## Table of birefringence, electronic permittivity and minimum direct gap for crystals that contain titanium

The following table reports calculated birefringence, electronic permittivity and minimum direct gap for 7 crystals that contain titanium. The calculations were made with PBEsol, and VASP was used throughout.

```
crystal    structure  birefringence, extraordinary less ordinary index  electronic relative permittivity  minimum direct gap (eV)
SrTiO3           R-3                                             -0.22                             4.698                    3.700
ZrTiO4        I4_1/a                                             -0.20                             6.092                    3.278
TiO2        P4_2/mnm                                              0.25                             7.957                    1.831
CaTiO3           R3c                                             -0.09                             5.852                    2.864
TiCd2SnO6         R3                                             -0.14                             5.424                    2.297
Li2TiGeO5     P4/nmm                                             -0.09                             3.775                    3.854
Yb2Ti2O7       Fd-3m                                              0.00                             6.014                    2.599
```

Crystals with a larger minimum direct gap tend, on the whole, to have a lower electronic permittivity. The tendency does not hold for ZrTiO4 and TiCd2SnO6. With a minimum direct gap of 3.278 eV, ZrTiO4 lies above TiCd2SnO6 at 2.297 eV, yet the electronic permittivity of ZrTiO4 is higher, with 6.092 against 5.424. At the upper end of the range in minimum direct gap stands Li2TiGeO5, with 3.854 eV. At the lower end stands TiO2, with 1.831 eV.